### Crystals of space group Pmm2 and their calculated minimum direct gap and effective electron mass

For 9 crystals of space group Pmm2 we calculated the minimum direct gap and effective electron mass with LDA in SIESTA 5.4.2, and the table collects the results. Before any of this, the structures had already been relaxed with r2SCAN. Keep in mind that the mean atomic mass comes from the formula, not from the calculations.

```
crystal      minimum direct gap (eV)  mean atomic mass (u)  electron mass (mₑ)
Zn2Cd4Te5Se                    0.537                 108.1                0.05
Mg2ZnHgTe3S                    0.658                  91.2                0.10
Al2SbAs                        0.906                  62.7                0.14
Zr2SnPbO6                      1.679                  60.4                0.37
BaZr2PbO6                      3.407                  62.3                0.66
Ba3ZrTi2O9                     2.474                  49.5                0.67
Zr3HfO8                        4.090                  48.3                0.77
CaZr2PbO6                      3.208                  52.6                0.93
TaVO5                          1.184                  44.6                2.03
```

The effective electron mass is largest for TaVO5 (2.03 mₑ) and smallest for Zn2Cd4Te5Se (0.05 mₑ). The effective electron mass and the mean atomic mass mostly pull in opposite directions here. Where the effective electron mass is larger, the mean atomic mass is usually lower. Not every pair fits. For BaZr2PbO6 the effective electron mass is 0.66 mₑ and for Zr2SnPbO6 it is 0.37 mₑ, so BaZr2PbO6 is ahead there. Its mean atomic mass, however, is higher: 62.3 u for BaZr2PbO6, 60.4 u for Zr2SnPbO6. Group the crystals into those that contain oxygen, 6 of them, and the others. The mean effective electron mass is 0.91 mₑ for the first group and 0.10 mₑ for the second.

One caution: from calculations like these we cannot tell whether all of these crystals can be made, and some of them exist only on paper.